Computed band gap and ionisation energy across films that contain gallium

We report the band gap and ionisation energy of 14 films that contain gallium. The values were obtained from PBEsol calculations in GPAW.

```
crystal              crystal structure                     film  band gap (eV)  ionisation energy (eV)
Ga2PN(11-20)                      P3m1                    3.5 Å          2.278                     5.4
Ga2O3(100)                           –  12 Å, Ga at the surface          2.137                     7.2
GaAlN2(11-20)                      R3m                    6.3 Å          2.100                     5.9
GaInAsN(11-20)                     R3m                    3.6 Å          1.459                     5.1
AlGa2BAs4(11-20)                  P3m1                    3.8 Å          1.357                     5.3
AlGa3Sb4(010)                       Cm                    4.3 Å          1.046                     4.9
GaAlAs2(11-20)                       –   8 Å, As at the surface          0.994                     5.2
GaInSb2(11-20)                       –   9 Å, Sb at the surface          0.928                     4.8
Ga4InAs5(100)                      I-4                   18.2 Å          0.812                     5.0
GaAs(001)                         Pa-3                   10.4 Å          0.528                     4.8
GaSb(110)                  zinc blende                    8.6 Å          0.524                     4.6
AlGaSbAs(11-20)                   P3m1                    6.2 Å          0.393                     5.1
GaIn2As3(100)                    I-4m2                    6.3 Å          0.205                     4.9
Ga2In2SbAsN2(11-20)                  –   7 Å, Sb at the surface          0.180                     4.3
```

- In most cases, the crystals with the higher ionisation energy also have the larger band gap.
- The tendency does not hold for AlGaSbAs(11-20) and GaInSb2(11-20). Although AlGaSbAs(11-20) has a higher ionisation energy, 5.1 eV compared with 4.8 eV, its band gap of 0.393 eV is smaller than the 0.928 eV of GaInSb2(11-20).
- GaIn2As3(100) and GaAs(001) likewise run against the tendency. With 4.9 eV, GaIn2As3(100) has a higher ionisation energy than GaAs(001), which has 4.8 eV. Nevertheless, the band gap of GaIn2As3(100) is smaller: 0.205 eV versus 0.528 eV.
- Across the table, the band gap spans from 0.180 eV for Ga2In2SbAsN2(11-20) up to 2.278 eV for Ga2PN(11-20).
- Despite a similar ionisation energy, 5.4 eV for Ga2PN(11-20) and 5.3 eV for AlGa2BAs4(11-20), the two crystals differ clearly in band gap: 2.278 eV against 1.357 eV.